The values of lattice parameter a, Fermi velocity and elastic constant C11 shown here for 8 crystals with the bcc structure come from AM05 calculations carried out in SIESTA 5.4.2.

```
crystal   a (Å)  mean Fermi velocity (×10⁵ m/s)  C11 (GPa)
Na       4.1860                          11.337         13
In       3.7487                          15.174         40
Sc       3.6345                           2.342         60
Mg       3.5530                          11.627         35
Li       3.4288                           8.408         12
Ta       3.2809                           6.207        299
W        3.1563                           8.285        562
Cr       2.8136                           5.457        557
```

Crystals with a larger lattice parameter a mostly show a lower elastic constant C11, with some exceptions. Comparing In and Li shows an exception. The lattice parameter a is larger for In (3.7487 Å) than for Li (3.4288 Å). The elastic constant C11, however, is higher for In (40 GPa) than for Li (12 GPa). In this set, Cr has the smallest lattice parameter a, at 2.8136 Å, and Na the largest lattice parameter a, at 4.1860 Å.